**Crystals of space group P-3m1 that contain tellurium: density and lattice parameter a**

We calculated the density and lattice parameter a of 8 crystals of space group P-3m1 that contain tellurium. The method was rev-vdW-DF2, and the program was Quantum ESPRESSO. The column for mean atomic mass needs no calculation. The formula of each crystal determines it.

| crystal | mean atomic mass (u) | density (g/cm³) | a (Å) |
|---|---|---|---|
| Mo2TeS3 | 69.3 | 5.843 | 3.26 |
| TiTeSe | 84.8 | 5.773 | 3.63 |
| Ti2Ge2Te5 | 97.7 | 6.255 | 3.81 |
| ZrHfTe2Se2 | 113.8 | 6.888 | 3.83 |
| ZrTeSe | 99.3 | 5.966 | 3.85 |
| PdMoTe4 | 118.8 | 7.742 | 3.85 |
| Sn3Te2Se4 | 103.0 | 6.097 | 3.94 |
| Pb2Bi2Te5 | 163.4 | 7.712 | 4.48 |

The mean atomic mass generally increases with the lattice parameter a. This holds for most, though not necessarily all, of the crystals. The trend does not hold for ZrTeSe and ZrHfTe2Se2. ZrTeSe has a larger lattice parameter a than ZrHfTe2Se2 (3.85 Å and 3.83 Å). Its mean atomic mass of 99.3 u is still lower than the 113.8 u of ZrHfTe2Se2. Of all crystals listed, Pb2Bi2Te5 has the largest lattice parameter a (4.48 Å). Mo2TeS3 has the smallest lattice parameter a (3.26 Å).